# Table of elastic constant C12, minimum optical phonon frequency, volume per atom and Young's modulus for crystals that contain lead

The table below lists the elastic constant C12, minimum optical phonon frequency, volume per atom and Young's modulus of 7 crystals that contain lead, all calculated with SevenNet-l3i5 in SevenNet.

| crystal | structure | C12 (GPa) | min. optical phonon at Γ (cm⁻¹) | volume per atom (Å³) | Young's modulus (GPa) |
|---|---|---|---|---|---|
| SiGePb2O8 | I-4 | 138.31 | 64.19 | 11.573 | 74 |
| HgPbO3 | R32 | 117.93 | 34.25 | 15.282 | 59 |
| La2ZrPbO6 | R-3 | 96.80 | 67.41 | 16.969 | 99 |
| BaPbF4 | R-3m | 47.68 | 29.32 | 19.266 | 63 |
| Si2Ge3Pb | I-4m2 | 46.05 | 59.58 | 25.306 | 65 |
| GeSnPbC | P3m1 | 43.78 | 35.43 | 22.801 | 39 |
| MgPbSeS | R3m | 37.78 | 55.83 | 24.050 | 68 |

The elastic constant C12 spans from 37.78 GPa for MgPbSeS to 138.31 GPa for SiGePb2O8. Crystals with a larger volume per atom mostly have a lower elastic constant C12. Si2Ge3Pb and GeSnPbC go against this. Although Si2Ge3Pb has the larger volume per atom of the two, 25.306 Å³ against 22.801 Å³, its elastic constant C12 is higher, 46.05 GPa against 43.78 GPa. Among the crystals that contain oxygen, 3 in all, the mean elastic constant C12 is 117.68 GPa, while the remaining crystals average 43.82 GPa.